This entry recorded the change in volume per atom and distance to the site's neighbours of 14 cadmium-doped crystals. All values were calculated at the MACE-MPA-0 level with MACE.

\begin{tabular}{lrrrr}
\hline
crystal & crystal structure & defect & change in volume (\%) & mean distance to neighbours (Å) \\
\hline
GaInP2 & R3m & Cd-doped, cell of 32 atoms & -0.2 & 2.55 \\
ZnHgS2 & P3m1 & Cd-doped, cell of 36 atoms & -0.1 & 2.54 \\
YCuO2 & R-3m & Cd-doped, cell of 28 atoms & 0.1 & 2.05 \\
Al2GaInSb4 & Cm & Cd-doped, cell of 32 atoms & 0.1 & 2.83 \\
AlGaInAs3 & Pmm2 & Cd-doped, cell of 24 atoms & 0.5 & 2.65 \\
W & bcc & Cd-doped, cell of 32 atoms & 0.7 & 2.81 \\
Mg2SeS & R3m & Cd-doped, cell of 28 atoms & 0.7 & 2.63 \\
Ti2GaC & P6\_3/mmc & Cd-doped, cell of 32 atoms & 1.3 & 3.00 \\
ZnTe & zinc blende & Cd-doped, cell of 32 atoms & 1.3 & 2.84 \\
CaPd2 & cubic Laves & Cd-doped, cell of 24 atoms & 1.6 & 2.75 \\
Al2AsP & Cm & Cd-doped, cell of 36 atoms & 1.7 & 2.61 \\
ZnS & R3m & Cd-doped, cell of 30 atoms & 1.8 & 2.53 \\
AlGa2N3 & Immm & Cd-doped, cell of 30 atoms & 3.2 & 2.30 \\
AlGaIn2N4 & Pm & Cd-doped, cell of 32 atoms & 3.5 & 2.29 \\
\hline
\end{tabular}

Of the crystals listed, Cd-doped Ti2GaC had the largest distance to the site's neighbours, 3.00 Å, and Cd-doped YCuO2 had the smallest distance to the site's neighbours, 2.05 Å. Sorting the crystals by distance to the site's neighbours left their values of change in volume per atom without any clear pattern. Cd-doped GaInP2 and Cd-doped ZnS had nearly the same distance to the site's neighbours, 2.55 Å and 2.53 Å, but clearly different values of change in volume per atom, −0.2 % and 1.8 %.